Calculated Young's modulus and elastic constant C13 of crystals of space group P4/mmm

Listed here are 19 crystals of space group P4/mmm with their Young's modulus and elastic constant C13, calculated at the PET-OMat-S level using UPET.

\begin{tabular}{lrr}
\hline
crystal & Young's modulus (GPa) & C13 (GPa) \\
\hline
MnFe2Ni9 & 237.4 & 131 \\
In4CoPd & 54.1 & 66 \\
Mn4Al5Ni & 211.3 & 109 \\
La2ZnAu & 51.6 & 40 \\
BaHfTi2O6 & 79.4 & 89 \\
Mg6CuAu & 37.7 & 47 \\
La3ScAl2O9 & 154.0 & 105 \\
Pb2TeS & 58.5 & 15 \\
Rh6SiGe & 218.8 & 195 \\
TaCo2Ag & 240.9 & 173 \\
Ti2AlRu & 124.0 & 126 \\
KScTi2O6 & 177.3 & 102 \\
KGdIr2Se6 & 50.9 & 64 \\
KGdRu2S6 & 64.6 & 75 \\
Al6CoNi4Pt & 176.9 & 144 \\
Al3Ni5Ge2 & 74.8 & 127 \\
Ni2PdRuSi8 & 85.1 & 136 \\
Fe6SiGe & 179.6 & 143 \\
NaLaBiI & 40.9 & 11 \\
\hline
\end{tabular}

At 240.9 GPa, the Young's modulus of TaCo2Ag is the highest in the set. The lowest Young's modulus belongs to Mg6CuAu, with 37.7 GPa. As a tendency, the Young's modulus and the elastic constant C13 rise together: the crystals whose Young's modulus is higher are mostly those whose elastic constant C13 is higher. The tendency does not hold for Mn4Al5Ni and Ni2PdRuSi8. The Young's modulus is 211.3 GPa for Mn4Al5Ni and 85.1 GPa for Ni2PdRuSi8, so it is higher for Mn4Al5Ni, whereas the elastic constant C13 of Mn4Al5Ni (109 GPa) is lower than that of Ni2PdRuSi8 (136 GPa). KScTi2O6 and Al3Ni5Ge2 also depart from the tendency. Although the Young's modulus of KScTi2O6 is higher, at 177.3 GPa compared with 74.8 GPa for Al3Ni5Ge2, its elastic constant C13 (102 GPa) is lower than that of Al3Ni5Ge2 (127 GPa).